Below are 11 crystals of space group Pmm2 that contain platinum. Their maximum atomic spin moment and density of states near the Fermi level come from PBEsol calculations carried out in VASP.

| crystal | max. spin moment of an atom (μB) | DOS within 0.2 eV of the Fermi level (states/eV per atom) |
|---|---|---|
| Ni2PdPt | 0.8 | 1.72 |
| NiPd2Pt | 0.8 | 1.62 |
| MnCo2Ni4Pt | 2.8 | 1.48 |
| Fe2CoPt2Ru3 | 2.7 | 1.20 |
| Mn2CoNi4Pt | 3.1 | 1.19 |
| FeNi4Pd2Pt | 2.9 | 1.14 |
| Fe2Ni2AuPt3 | 3.1 | 0.98 |
| Fe2Ni3PdPt2 | 3.1 | 0.87 |
| Fe2Ni4PdPt | 3.0 | 0.82 |
| MnFeNi5Pt | 3.3 | 0.80 |
| Fe2CoNi2Pt3 | 3.0 | 0.72 |

A mean maximum atomic spin moment of 3.0 μB holds for the 7 crystals that contain iron, against 1.9 μB for the rest. Crystals with a higher density of states near the Fermi level mostly have a smaller maximum atomic spin moment. Mn2CoNi4Pt and Fe2Ni4PdPt go against this tendency: Mn2CoNi4Pt has the higher density of states near the Fermi level (1.19 states/eV per atom against 0.82 states/eV per atom), yet its maximum atomic spin moment, 3.1 μB, is larger than that of Fe2Ni4PdPt, 3.0 μB. Fe2Ni2AuPt3 and Fe2CoNi2Pt3 form a further exception: Fe2Ni2AuPt3 has the higher density of states near the Fermi level (0.98 states/eV per atom against 0.72 states/eV per atom), yet its maximum atomic spin moment of 3.1 μB is larger than the 3.0 μB of Fe2CoNi2Pt3.